### Calculated formation energy, volume per atom and minimum optical phonon frequency of crystals with the Heusler structure

MACE-MPA-0 calculations in MACE gave the formation energy, volume per atom and minimum optical phonon frequency listed here for 14 crystals with the Heusler structure.

```
crystal  formation energy (eV/atom)  volume per atom (Å³)  min. optical phonon at Γ (cm⁻¹)
V2FeMo                       −0.119                 13.25                           234.01
FeRu2Si                      −0.355                 12.96                           203.39
Fe2CoRh                      −0.026                 12.74                           190.45
ZrNbMo2                      −0.009                 17.90                           144.37
TiAlNi2                      −0.617                 12.71                           132.72
ZrCu2Ag                      −0.080                 16.08                           125.26
LiGa2Ir                      −0.511                 13.97                           115.28
TiZn2Co                      −0.122                 13.43                           104.23
LiGa2Au                      −0.324                 16.50                            97.95
TiZn2Pt                      −0.490                 14.72                            93.46
CoAu2Sn                       0.209                 17.67                            75.01
AgAuHg2                       0.094                 20.29                            61.69
Ba2AuAs                      −0.936                 32.98                            49.36
CuSnSb2                       0.316                 23.85                           −37.54
```

- At the extremes of volume per atom stand Ba2AuAs with 32.98 Å³ and TiAlNi2 with 12.71 Å³.
- The minimum optical phonon frequency mostly falls as the volume per atom rises: a larger volume per atom tends to come with a lower minimum optical phonon frequency.
- ZrNbMo2 goes against this: its volume per atom is larger than that of TiZn2Co (17.90 Å³ against 13.43 Å³), yet its minimum optical phonon frequency is higher (144.37 cm⁻¹ against 104.23 cm⁻¹).
- For the 4 crystals that contain gold, the volume per atom averages 21.86 Å³. For the others it averages 15.16 Å³.
- The volume per atom hardly separates V2FeMo (13.25 Å³) from TiZn2Co (13.43 Å³), but the minimum optical phonon frequency does: 234.01 cm⁻¹ against 104.23 cm⁻¹.

Any negative phonon frequency in the table is an imaginary one, and its presence means that this form of the structure is not stable.